We calculated the lattice parameter a and transverse speed of sound of 12 crystals of space group P1 with MACE-MPA-0+D3(BJ), using MACE, and collected the results in the table.

\begin{tabular}{lrr}
\hline
crystal & a (Å) & transverse speed of sound (km/s) \\
\hline
NaCa2LiSi2H2O8 & 5.3737 & 4.1 \\
Ge2SnS4O2 & 5.5772 & 2.0 \\
Li2SnS2O & 5.8985 & 2.3 \\
Al4In2WO12 & 5.7761 & 3.1 \\
AlIn5WO12 & 6.0487 & 2.9 \\
Cs2BiSbO4 & 7.1917 & 1.4 \\
Ca2Al7GaO14 & 5.4779 & 3.8 \\
Hg2GeSnAs3P & 6.0930 & 1.4 \\
Be2SiGeAs3P & 5.2862 & 3.3 \\
AlGa5Sb2As4 & 5.7990 & 2.4 \\
TiVP4O14 & 4.8705 & 3.5 \\
In2CdSeS3 & 5.6822 & 2.0 \\
\hline
\end{tabular}

With 6.0487 Å and 6.0930 Å, AlIn5WO12 and Hg2GeSnAs3P are close in lattice parameter a, yet their transverse speed of sound is quite different, 2.9 km/s and 1.4 km/s. Where the lattice parameter a is larger, the transverse speed of sound is usually lower. Not every pair follows this. For AlIn5WO12 and Ge2SnS4O2 the lattice parameter a is 6.0487 Å and 5.5772 Å, and the transverse speed of sound is 2.9 km/s and 2.0 km/s, so AlIn5WO12 has the larger lattice parameter a but the higher transverse speed of sound. Mean transverse speed of sound: 1.9 km/s for the 3 crystals that contain tin, 2.9 km/s for all others.